# Calculated mean nearest-neighbour distance and density of crystals of space group Pmn2_1

Given below: mean nearest-neighbour distance and density of 13 crystals of space group Pmn2_1. All values were calculated with PBEsol, using ABINIT 10.8.3.

```
crystal   mean nearest-neighbour distance (Å)  density (g/cm³)
Li3PO4                                  1.689              2.5
Li3VO4                                  1.801              2.7
LiCuCl2                                 2.302              3.0
Li3AsO4                                 1.793              3.2
AlBN2                                   1.636              3.4
Li3SbO4                                 1.917              3.8
LiCuBr2                                 2.442              4.2
LiCuI2                                  2.626              4.7
CrCS                                    1.800              4.9
Li3BiO4                                 1.960              5.1
CdSeO4                                  1.752              5.2
GaInSbAs                                2.557              5.6
InBN2                                   1.701              6.5
```

Range of the mean nearest-neighbour distance: from 1.636 Å for AlBN2 to 2.626 Å for LiCuI2. In this table, density and mean nearest-neighbour distance show no clear relation.